# Calculated heat capacity at 300 K, Young's modulus, c-axis thermal expansion coefficient at 300 K and bulk modulus of crystals of three elements

For 8 crystals of three elements, the table gives the heat capacity at 300 K, Young's modulus, c-axis thermal expansion coefficient at 300 K and bulk modulus as calculated with PBEsol in VASP 6.6.1.

```
crystal   structure  isobaric heat capacity at 300 K (J/(K·mol of atoms))  Young's modulus (GPa)  c-axis thermal expansion coefficient at 300 K (×10⁻⁶/K)  bulk modulus (GPa)
K4CdAs2        R-3m                                                  25.1                  20.17                                                       10                16.0
KZnSb      P6_3/mmc                                                  24.8                  47.85                                                       51                28.0
BaMg2Sb2      P-3m1                                                  24.2                  63.50                                                       17                39.6
AlGa2Sb3       P3m1                                                  23.5                  76.37                                                        6                52.5
NaScS2         R-3m                                                  23.3                  90.14                                                       23                56.0
GaIn2P3        P3m1                                                  22.5                  93.65                                                        4                70.6
ZrSiS        P4/nmm                                                  22.0                 233.99                                                        9               140.7
Sc3AlN4      I4/mmm                                                  19.2                 395.68                                                        5               218.8
```

Without exception, the crystals follow the same sequence in bulk modulus as in Young's modulus.